# Computed densities across crystals of space group Cmce

For this screening we calculated the densities of 10 crystals of space group Cmce using PBE as implemented in VASP 6.6.1, and the results are collected in the table. The mean atomic mass listed for each crystal is fixed by its formula and is not an outcome of the calculations.

\begin{tabular}{lrr}
\hline
crystal & density (g/cm³) & mean atomic mass (u) \\
\hline
LaBi2 & 9.176 & 186 \\
SnBi & 8.998 & 164 \\
Sn & 7.048 & 119 \\
LaTeO & 6.545 & 94 \\
La2Co3 & 7.866 & 91 \\
Ga & 5.704 & 70 \\
La2CuO4 & 6.867 & 58 \\
La2NiO4 & 6.925 & 57 \\
BaSiN2 & 5.120 & 48 \\
V2Zn3O8 & 4.691 & 33 \\
\hline
\end{tabular}

The density spans from 4.691 g/cm³ for V2Zn3O8 up to 9.176 g/cm³ for LaBi2. There is a general tendency for a higher density to come with a higher mean atomic mass, with some exceptions. An exception to this trend shows up with LaTeO and La2NiO4. Although LaTeO has the higher mean atomic mass of the two (94 u against 57 u), its density is lower, at 6.545 g/cm³ against 6.925 g/cm³. For LaTeO the atoms are heavier than for La2NiO4, yet the density is lower. The larger volume per atom explains this: 23.9 Å³ for LaTeO against 13.7 Å³ for La2NiO4.